## Results for crystals of two elements: density and mean nearest-neighbour distance

The table lists the density and mean nearest-neighbour distance of 10 crystals of two elements, calculated with PBEsol in VASP 6.6.1. Only the mean atomic mass is taken directly from the formula.

\begin{tabular}{lrrrr}
\hline
crystal & structure & density (g/cm³) & mean nearest-neighbour distance (Å) & mean atomic mass (u) \\
\hline
AuBi3 & Fm-3m & 12.8 & 3.27 & 205.98 \\
Hg7Mo & Fm-3m & 15.2 & 3.07 & 187.51 \\
CdPb3 & Cu3Au type & 10.8 & 3.42 & 183.50 \\
CaAu5 & P6/mmm & 14.1 & 2.83 & 170.82 \\
ZnTl3 & Imm2 & 10.9 & 2.92 & 169.63 \\
Hf3Ge2 & P4/mbm & 12.3 & 2.69 & 136.15 \\
ZrSe2 & I-42d & 4.4 & 2.53 & 83.06 \\
Cr3Se4 & C2/m & 6.0 & 2.50 & 67.41 \\
Li7Sn2 & Cmmm & 3.1 & 2.72 & 31.78 \\
Li3As & Fm-3m & 2.8 & 2.63 & 23.94 \\
\hline
\end{tabular}

Crystals with a larger mean nearest-neighbour distance tend to have a higher mean atomic mass as well. A counterexample is Li7Sn2, whose mean nearest-neighbour distance of 2.72 Å is larger than the 2.53 Å of ZrSe2, while its mean atomic mass, 31.78 u, is lower than the 83.06 u found for ZrSe2. Of the crystals listed, CdPb3 has the largest mean nearest-neighbour distance, at 3.42 Å, and Cr3Se4 the smallest mean nearest-neighbour distance, at 2.50 Å.